Crystals of space group P3_121 compared by longitudinal speed of sound, lattice parameter a, Debye temperature and Poisson's ratio

Using PET-OMat-S in UPET, we computed the longitudinal speed of sound, lattice parameter a, Debye temperature and Poisson's ratio of 6 crystals of space group P3_121. The table summarizes what came out.

```
crystal  longitudinal speed of sound (km/s)  a (Å)  elastic Debye temperature (K)  Poisson's ratio
SiO2                                   6.18   5.01                            568           0.0946
GeO2                                   4.29   5.09                            352           0.2105
CoPO4                                  3.95   5.07                            316           0.2381
CdTe                                   3.09   4.63                            163           0.3314
Te                                     2.58   4.57                            141           0.2935
Se                                     1.95   4.54                            126           0.1998
```

Sorted by longitudinal speed of sound, the crystals appear in exactly the same order as when sorted by Debye temperature, without exception. The mean Debye temperature is 412 K among the 3 crystals that contain oxygen and 143 K among those that do not. The highest Debye temperature in the table belongs to SiO2, and the lowest Debye temperature belongs to Se.